The change in volume per atom and distance to the site's neighbours of point defects in crystals that contain ruthenium

Each row of the table is one of 18 point defects in crystals that contain ruthenium. The change in volume per atom and distance to the site's neighbours are given for each. The calculations used PBEsol and were run in VASP.

| crystal | crystal structure | defect | change in volume (%) | mean distance to neighbours (Å) |
|---|---|---|---|---|
| LiRuN | P6_3mc | Os-doped, +1.6% biaxial strain in the (0001) plane, cell of 24 atoms | 0.221 | 1.898 |
| Ir3RuO8 | Cmmm | 12.5% F | 2.198 | 2.083 |
| TiRuPb2O6 | I4/m | 8.33% F | 2.183 | 2.117 |
| Ni2RuSi6 | P-3m1 | 12.5% Fe | -0.625 | 2.293 |
| RuAs2 | Pnnm | Co-doped, cell of 24 atoms | -1.002 | 2.395 |
| NiRuGe2 | Pmn2_1 | Pt-doped, cell of 32 atoms | 1.099 | 2.512 |
| Co5Ru2Si2Ge2 | P3m1 | 6.67% Al | 1.043 | 2.543 |
| Al2PtRu | Heusler | Cu-doped, cell of 32 atoms | -0.404 | 2.554 |
| Al3CuIr2Ru2 | I-4m2 | 16.7% Ge | 0.246 | 2.560 |
| RhRu7 | P-6m2 | 14.3% Mn | -2.451 | 2.594 |
| AlRu2Mo | Heusler | W-doped, cell of 32 atoms | 0.111 | 2.612 |
| TiAlRu2 | Heusler | 12.5% Nb | 0.987 | 2.616 |
| GaRu | P4/mmm | 25% In, −1.5% biaxial strain in the (001) plane | 4.358 | 2.618 |
| Al4CuRu | I422 | Ag-doped, cell of 24 atoms | 1.014 | 2.629 |
| Al6Ni2IrRu3 | P4mm | Zn-doped, cell of 24 atoms | 1.550 | 2.649 |
| IrRu5 | P-6m2 | 20% Ag | 4.092 | 2.784 |
| Ti2Al3Ru | I-4m2 | 16.7% Ge | -0.393 | 2.863 |
| TaRu | R-3m | Sc-doped, cell of 32 atoms | 1.046 | 2.868 |

Look at the distance to the site's neighbours and change in volume per atom columns side by side. No clear trend appears in this set. Take GaRu with 25% In and Zn-doped Al6Ni2IrRu3. By distance to the site's neighbours they are almost twins, at 2.618 Å and 2.649 Å. By change in volume per atom they differ clearly, at 4.358 % and 1.550 %.